### Volume per atom, formation energy and density for a set of crystals of space group C2/m

Calculations with r2SCAN, performed in VASP, provide the volume per atom, formation energy and density of the 15 crystals of space group C2/m gathered in the following table. The mean atomic mass is not a result of the calculations but follows directly from the chemical formula.

```
crystal     volume per atom (Å³)  mean atomic mass (u)  formation energy (eV/atom)  density (g/cm³)
Ga3Ag2Sn                    19.1                  90.6                        0.15             7.88
TiW3                        15.9                 149.8                       -0.05            15.63
WSiGe                       14.2                  94.9                       -0.08            11.06
CuAu2Sn3                    21.5                 135.6                       -0.10            10.47
Hf2W3Si10                   14.4                  79.3                       -0.26             9.14
Zn6Te5Se                    22.8                  92.4                       -0.27             6.74
BaGe2Pb                     28.5                 122.4                       -0.30             7.13
TaMoC2                      10.8                  75.2                       -0.32            11.52
Cd5PbTe6                    29.1                 127.9                       -0.42             7.29
ZrTiW2C4                    10.9                  69.4                       -0.53            10.54
Nb8CN7                      10.7                  53.3                       -1.27             8.27
Hf2Ti6CN3                   13.3                  58.2                       -1.29             7.26
Zr4CN3                      12.3                  52.4                       -1.80             7.05
Hf3N4                       13.0                  84.5                       -1.99            10.79
La5YTa2O14                  14.7                  62.2                       -3.69             7.04
```

A higher mean atomic mass generally goes along with a larger volume per atom in this set. An example of an exception is provided by Hf3N4 and La5YTa2O14. The mean atomic mass is higher for Hf3N4 (84.5 u) than for La5YTa2O14 (62.2 u), but the volume per atom is smaller for Hf3N4, at 13.0 Å³ against 14.7 Å³. Likewise, TiW3 has a higher mean atomic mass than Zn6Te5Se (149.8 u and 92.4 u, respectively), but the volume per atom of TiW3 is smaller: 15.9 Å³, compared with 22.8 Å³ for Zn6Te5Se. At one end of the range stands Cd5PbTe6, with a volume per atom of 29.1 Å³, and at the other Nb8CN7, with 10.7 Å³. If we separate the 5 crystals that contain carbon from the rest, their mean volume per atom is 11.6 Å³, against 19.3 Å³ for the others.